The table below lists the surface energy and density of states near the Fermi level of 9 films with (100) faces, calculated with PBEsol in SIESTA.

| crystal | crystal structure | film | surface energy (J/m²) | DOS within 0.2 eV of the Fermi level (states/eV per atom) |
|---|---|---|---|---|
| VWN2(100) | Imm2 | 5.6 Å | 3.16 | 0.681 |
| InAg2IN2(100) | I-4m2 | 8.5 Å | 0.65 | 0.445 |
| GaIn4Te5(100) | C2/m | 18.6 Å | 0.43 | 0.414 |
| AuSn2Pb2(100) | Aea2 | 13.9 Å | 0.66 | 0.471 |
| CoNiSi(100) | Pnma | 9.8 Å | 2.79 | 0.942 |
| YCuAsP(100) | P4/nmm | 5.7 Å | 1.65 | 0.597 |
| LaSn2(100) | Cmmm | 9.1 Å | 0.90 | 0.349 |
| RhRu5(100) | C2/m | 13.1 Å | 3.11 | 1.251 |
| TaWMo(100) | Fmm2 | 7.9 Å | 4.00 | 0.968 |

The surface energy and the density of states near the Fermi level broadly follow each other in this table: where one is higher, the other is mostly higher. Against the tendency, the density of states near the Fermi level of LaSn2(100) is lower than that of InAg2IN2(100) (0.349 states/eV per atom against 0.445 states/eV per atom), even though LaSn2(100) has the higher surface energy (0.90 J/m² against 0.65 J/m²).